Calculated mean nearest-neighbour distance, minimum optical phonon frequency and maximum zone-centre phonon frequency without LO shift of crystals that contain oxygen

The table lists the mean nearest-neighbour distance, minimum optical phonon frequency and maximum zone-centre phonon frequency without LO shift of 11 crystals that contain oxygen, calculated with PBE in CP2K 2026.2.

```
crystal,structure,mean nearest-neighbour distance (Å),min. optical phonon at Γ (cm⁻¹),"max. phonon at Γ, no LO shift (cm⁻¹)"
LaLuCO,R3m,2.47,78,530
GeSnO3,Amm2,1.99,-206,634
GeO2,P6_222,1.75,-115,938
Ca2ZrTiO6,P4mm,2.01,110,794
HfPbO3,cubic perovskite,2.24,-100,544
LaLuO3,P6_3/mmc,2.24,-69,578
Ba2TeO,P3m1,2.81,25,306
Sr2I2O,Cmmm,2.91,-28,337
ZrTiPb2O6,Pmm2,2.05,45,731
SnO2,I4_1/amd,2.10,139,689
Sc2CdO4,spinel,2.15,122,612
```

Of all entries, Sr2I2O has the largest mean nearest-neighbour distance (2.91 Å) and GeO2 the smallest (1.75 Å). Maximum zone-centre phonon frequency without LO shift and mean nearest-neighbour distance tend to move in opposite directions, a higher maximum zone-centre phonon frequency without LO shift mostly paired with a smaller mean nearest-neighbour distance. Exceptions exist. For ZrTiPb2O6, the maximum zone-centre phonon frequency without LO shift is 731 cm⁻¹ and the mean nearest-neighbour distance 2.05 Å, for GeSnO3 they are 634 cm⁻¹ and 1.99 Å, so the maximum zone-centre phonon frequency without LO shift of ZrTiPb2O6 is higher while its mean nearest-neighbour distance is larger. A phonon frequency given here as negative is imaginary. The structure in question is therefore not stable in this form.